# Films with (100) faces: density of states near the Fermi level and work function

This table holds calculated density of states near the Fermi level and work function for 14 films with (100) faces. The method is r2SCAN, the unnamed program. The crystal structures come from an earlier relaxation with PBEsol.

| crystal | crystal structure | film | DOS within 0.2 eV of the Fermi level (states/eV per atom) | work function (eV) |
|---|---|---|---|---|
| VReSi4(100) | C2/m | 15.3 Å | 0.34 | 4.6 |
| Ga3Ir(100) | P4_2/mnm | 6.5 Å | 0.41 | 4.3 |
| ZrTiSi2Ge2(100) | C2 | 6.6 Å | 0.51 | 4.1 |
| Si2Ge4Sn3C(100) | Imm2 | 8.0 Å | 0.37 | 4.6 |
| TaWMo(100) | Fmm2 | 6.4 Å | 1.22 | 4.0 |
| TaNb3N4(100) | Imm2 | 7.4 Å | 0.37 | 4.0 |
| NiPdSiGe(100) | Pmn2_1 | 6.8 Å | 0.41 | 4.6 |
| Ta5Re2W5Mo3(100) | – | 8 Å, Re at the surface | 0.95 | 4.1 |
| NiPtMo(100) | Imm2 | 6.7 Å | 0.98 | 4.8 |
| ZrHfTi2N2(100) | Cmmm | 7.0 Å | 0.57 | 3.6 |
| NiPdGe(100) | Pmn2_1 | 7.8 Å | 0.59 | 4.8 |
| MgNi2P(100) | Pnma | 16.0 Å | 0.37 | 3.4 |
| NiRhAs(100) | P4/nmm | 8.9 Å | 0.51 | 4.9 |
| ZrHfN(100) | Pmn2_1 | 6.5 Å | 0.80 | 3.1 |

Sorting by density of states near the Fermi level leaves the work function without any clear pattern.